Calculated shear modulus, c-axis product of resistivity and mean free path, elastic constant C13 and elastic constant C33 of crystals that contain titanium

Calculations with PBE, performed in VASP 6.6.1, provide the shear modulus, c-axis product of resistivity and mean free path, elastic constant C13 and elastic constant C33 of 13 crystals that contain titanium, which are shown in the table.

\begin{tabular}{lrrrr}
\hline
crystal & shear modulus (GPa) & c-axis product of resistivity and mean free path (×10⁻¹⁶ Ω m²) & C13 (GPa) & C33 (GPa) \\
\hline
Hf2TiC3 (P-3m1) & 178 & 24.0 & 127.9 & 461.63 \\
HfTi2N3 (I4/mmm) & 169 & 22.5 & 112.8 & 512.77 \\
TiTaCo2 (P4/mmm) & 72 & 16.4 & 154.6 & 308.41 \\
TiMo2 (I4/mmm) & 87 & 14.7 & 119.7 & 318.48 \\
TiW2 (I4/mmm) & 58 & 12.7 & 156.6 & 315.81 \\
TiNbSi2 (P4/mmm) & 43 & 12.3 & 44.6 & 311.33 \\
Ti2Zn (I4/mmm) & 48 & 11.0 & 106.7 & 126.94 \\
TiAl (P4/mmm) & 70 & 10.5 & 84.0 & 170.48 \\
TiNbB2 (P4/mmm) & 124 & 9.1 & 75.5 & 460.84 \\
HfTi2N3 (P-3m1) & 171 & 9.1 & 170.9 & 459.23 \\
Ti3CN2 (P-3m1) & 191 & 7.5 & 148.8 & 500.72 \\
ZrTiN2 (P4/mmm) & 164 & 6.4 & 115.2 & 551.92 \\
TiTaMo2 (P4/mmm) & 35 & 5.1 & 158.1 & 268.34 \\
\hline
\end{tabular}

Of all the entries, TiTaMo2 shows the smallest c-axis product of resistivity and mean free path and Hf2TiC3 the largest, with values of 5.1 ×10⁻¹⁶ Ω m² and 24.0 ×10⁻¹⁶ Ω m² respectively. In this table, the c-axis product of resistivity and mean free path and the shear modulus show no clear relation to each other. The 3 crystals that contain hafnium have a mean c-axis product of resistivity and mean free path of 18.5 ×10⁻¹⁶ Ω m², compared with 10.6 ×10⁻¹⁶ Ω m² for the others.